The following values of the mean nearest-neighbour distance, surface energy and band gap refer to 6 films with (010) faces that contain selenium and were obtained from LDA calculations performed with CP2K.

```
crystal          crystal structure    film  mean nearest-neighbour distance (Å)  surface energy (J/m²)  band gap (eV)
SnPb4Se5(010)                 R-3m   6.4 Å                               2.7705                  0.631            0.0
Cu2GeSe3(010)                 Imm2  17.5 Å                               2.3339                  0.470            0.0
Sn3Te2Se(010)                 C2/m   6.6 Å                               2.9598                  0.577            0.0
Sc2GeTe3Se(010)               Imm2   8.7 Å                               2.6684                  0.464            0.2
ZnCdSe2(010)                Pmc2_1  21.6 Å                               2.4660                  0.431            1.0
Zn3Hg2SeS4(010)               Imm2   4.0 Å                               2.2872                  0.412            1.6
```

For most pairs of crystals in the table, the one with the higher surface energy has the smaller band gap.